### Table of films with (10-10) faces: mean nearest-neighbour distance and surface energy

Calculated mean nearest-neighbour distance and surface energy are given for 10 films with (10-10) faces. The calculations were done with PET-OMat-S in UPET.

```
crystal	crystal structure	film	mean nearest-neighbour distance (Å)	surface energy (J/m²)
Ni(10-10)	hcp	6.4 Å	2.414	2.062
CoPd(10-10)	R-3m	4.6 Å	2.427	1.651
NbN(10-10)	NiAs type	5.1 Å	2.134	1.642
HfAl2(10-10)	P6_3/mmc	9.0 Å	2.734	1.612
MoN(10-10)	P6_3/mmc	5.0 Å	2.107	1.556
Ti3Sn(10-10)	P6_3/mmc	5.1 Å	2.710	1.354
Pd(10-10)	hcp	4.8 Å	2.691	1.301
Mg2SnS3(10-10)	P-3m1	16.4 Å	2.549	0.629
MgTe(10-10)	wurtzite	15.8 Å	2.777	0.280
CdTe(10-10)	wurtzite	8.1 Å	2.796	0.166
```

In most cases, a larger mean nearest-neighbour distance goes with a lower surface energy. Exceptions may occur. One exception is CoPd(10-10) compared with MoN(10-10): CoPd(10-10) has the larger mean nearest-neighbour distance of the two (2.427 Å against 2.107 Å), yet its surface energy is higher (1.651 J/m² against 1.556 J/m²). At the top of the range in surface energy stands Ni(10-10), with 2.062 J/m². At the bottom stands CdTe(10-10), with 0.166 J/m².